Lattice parameter a and density of crystals of space group Pm-3m that contain boron

For 9 crystals of space group Pm-3m that contain boron, the lattice parameter a and density were calculated with SevenNet-l3i5 using SevenNet, and the results are collected in the table below.

| crystal | a (Å) | density (g/cm³) |
|---|---|---|
| SrB6 | 4.20 | 3.419 |
| BaB6 | 4.28 | 4.287 |
| CeB6 | 4.12 | 4.885 |
| NdB6 | 4.14 | 4.906 |
| LuB6 | 4.07 | 5.885 |
| ScRh3B | 4.13 | 8.582 |
| YRh3B | 4.22 | 9.056 |
| LaRh3B | 4.29 | 9.644 |
| LuRh3B | 4.18 | 11.261 |

The lattice parameter a ranges from 4.07 Å for LuB6 to 4.29 Å for LaRh3B. In this table there is no clear relation between the lattice parameter a and the density.